This page collects the minimum optical phonon frequency and maximum zone-centre phonon frequency without LO shift of 12 crystals that contain potassium, as calculated with PET-OMat-S in UPET.

| crystal | structure | min. optical phonon at Γ (cm⁻¹) | max. phonon at Γ, no LO shift (cm⁻¹) |
|---|---|---|---|
| KHgBr3 | R3c | -55.23 | 144.78 |
| KHgBr3 | R-3c | -58.79 | 146.70 |
| KLaTi2Se6 | P4/mmm | -146.54 | 253.64 |
| KLaZr2Se6 | P4/mmm | -77.37 | 254.00 |
| K5LiSe3 | P-62m | 32.04 | 369.74 |
| KYO2 | R-3m | 99.36 | 459.71 |
| KCuMoN2 | P-4m2 | 45.06 | 464.73 |
| K4PtMoF12 | R-3m | -60.66 | 593.32 |
| K6HS2Cl | C2 | -56.65 | 663.89 |
| KNbZnWO6 | F-43m | -48.26 | 683.05 |
| KHf2BiO6 | Pmm2 | -37.70 | 736.44 |
| KEuHfCrO6 | F-43m | -146.22 | 787.17 |

KYO2 has the highest minimum optical phonon frequency in the table, at 99.36 cm⁻¹, while KLaTi2Se6 has the lowest minimum optical phonon frequency, at -146.54 cm⁻¹. Set against each other, the maximum zone-centre phonon frequency without LO shift and the minimum optical phonon frequency of these crystals show no clear connection.

A negative entry in this phonon table marks an imaginary frequency, and a structure with one is not stable in the form given.